Values of change in volume per atom and distance to the site's neighbours are given for 12 point defects in crystals that contain magnesium. They were obtained from PBEsol calculations run in VASP 6.6.1.

\begin{tabular}{lrrrr}
\hline
crystal & crystal structure & defect & change in volume (\%) & mean distance to neighbours (Å) \\
\hline
Mg3VN3 & Cmcm & C-doped, cell of 28 atoms & 1.50 & 1.81 \\
Mg2ZnO3 & I4/mmm & N-doped, cell of 30 atoms & -0.01 & 2.08 \\
MgZnSiO4 & I2\_12\_12\_1 & Cd-doped, cell of 28 atoms & 2.69 & 2.17 \\
MgAg2SnS4 & I-4 & Ga-doped, cell of 32 atoms & -1.73 & 2.28 \\
MgZn5Se3S3 & P3m1 & Cu-doped, cell of 36 atoms & -0.68 & 2.35 \\
MgZn3S4 & P3m1 & 6.25\% As & 0.92 & 2.40 \\
MgZn2Te3 & P3m1 & As-doped, cell of 24 atoms & -2.13 & 2.42 \\
Mg3SbAs & Pm & S-doped, cell of 30 atoms & -0.47 & 2.83 \\
Li2MgTl & Heusler & 6.25\% Zn & -0.83 & 2.83 \\
MgCu2 & R-3m & In-doped, −1.5\% biaxial strain in the (111) plane, cell of 24 atoms & -0.02 & 2.90 \\
Mg & hcp & 4.17\% Ag & -2.39 & 3.09 \\
Mg2In & P-62m & 8.33\% Au & -2.59 & 3.10 \\
\hline
\end{tabular}

The change in volume per atom ranges from -2.59 % for Mg2In with 8.33% Au to 2.69 % for Cd-doped MgZnSiO4. A larger change in volume per atom mostly goes with a smaller distance to the site's neighbours in these crystals. A deviation: In-doped MgCu2 has change in volume per atom -0.02 % and distance to the site's neighbours 2.90 Å, while Ga-doped MgAg2SnS4 has change in volume per atom -1.73 % and distance to the site's neighbours 2.28 Å. Although the change in volume per atom of In-doped MgCu2 is larger, its distance to the site's neighbours is larger.